This table covers 9 films with (11-20) faces. Their minimum direct gap and ionisation energy come from PBE+D3(BJ) calculations run in VASP 6.6.1. Before these calculations, all structures had been relaxed with LDA.

```
crystal           crystal structure   film  minimum direct gap (eV)  ionisation energy (eV)
MgSiO3(11-20)                   R-3  9.4 Å                     3.81                   6.670
Mg2ZnCdO4(11-20)               P3m1  8.2 Å                     1.68                   5.520
Al4C3(11-20)                   R-3m  8.3 Å                     1.19                   4.729
GaAuTe2(11-20)                 P3m1  8.8 Å                     0.96                   4.997
InBP2(11-20)                    R3m  7.2 Å                     0.76                   4.975
GaBSbAs(11-20)                  R3m  3.8 Å                     1.28                   5.109
GaAlP2(11-20)                  P3m1  7.6 Å                     1.84                   5.675
In2SbAs(11-20)                  R3m  8.8 Å                     0.82                   4.679
TlBiTeSe(11-20)                 R3m  8.7 Å                     1.00                   4.491
```

Of all entries, MgSiO3(11-20) reaches the largest minimum direct gap (3.81 eV) and InBP2(11-20) the smallest (0.76 eV). Crystals with a larger minimum direct gap mostly have a higher ionisation energy as well. Compare TlBiTeSe(11-20) with InBP2(11-20): the minimum direct gap is 1.00 eV against 0.76 eV, while the ionisation energy is 4.491 eV against 4.975 eV, so TlBiTeSe(11-20) has the lower ionisation energy despite the larger minimum direct gap.